The table lists elastic constant C33, elastic constant C44 and volume per atom for 20 crystals that contain indium. All values were calculated with PET-OMat-S in UPET.

| crystal | structure | C33 (GPa) | C44 (GPa) | volume per atom (Å³) |
|---|---|---|---|---|
| Al6InN7 | R-3m | 547 | 146.87 | 9.046 |
| ScAl2InN4 | R-3m | 446 | 123.08 | 10.339 |
| InBN2 | P-4m2 | 388 | 111.11 | 10.202 |
| Y2In3N5 | I4/mmm | 274 | 110.39 | 13.792 |
| MnCr3GaIn | P4mm | 145 | 93.18 | 13.455 |
| InCo2Ni | I4/mmm | 168 | 66.39 | 13.119 |
| GaInN2 | P3m1 | 285 | 66.34 | 13.904 |
| InBi2N3 | P-3m1 | 223 | 59.48 | 15.664 |
| Y4AlInN6 | P3m1 | 135 | 48.65 | 16.654 |
| In5C3N | P6_3mc | 144 | 48.38 | 17.216 |
| InCo3NiCu3 | P-6m2 | 249 | 43.56 | 12.455 |
| LuIn2Pt | P4/mmm | 120 | 37.17 | 21.302 |
| Ga5InAs6 | P3m1 | 118 | 30.50 | 24.793 |
| AlInS3 | R3c | 127 | 28.99 | 19.926 |
| In2CuAu | P-3m1 | 131 | 25.84 | 21.299 |
| In3BSbP3 | P3m1 | 135 | 23.20 | 24.548 |
| GaInSbN | R3m | 111 | 20.05 | 22.407 |
| AlIn2Sb3 | P3m1 | 77 | 16.95 | 34.332 |
| LuMgGa3In3 | P-4m2 | 75 | 7.12 | 21.930 |
| Mg5In3 | P3m1 | 62 | 0.34 | 24.302 |

- In most cases, the crystal with the higher elastic constant C33 has the smaller volume per atom.
- The tendency does not hold for In3BSbP3 and LuIn2Pt. Here In3BSbP3 has the higher elastic constant C33, 135 GPa against 120 GPa, but a larger volume per atom, 24.548 Å³ against 21.302 Å³.
- Another case is GaInN2 compared with InCo2Ni. GaInN2 has the higher elastic constant C33 of the two, 285 GPa, while InCo2Ni has 168 GPa. However, the volume per atom of GaInN2 is 13.904 Å³, which is larger than the value for InCo2Ni, 13.119 Å³.
- AlIn2Sb3 has the largest volume per atom in the table, at 34.332 Å³. Al6InN7 has the smallest, at 9.046 Å³.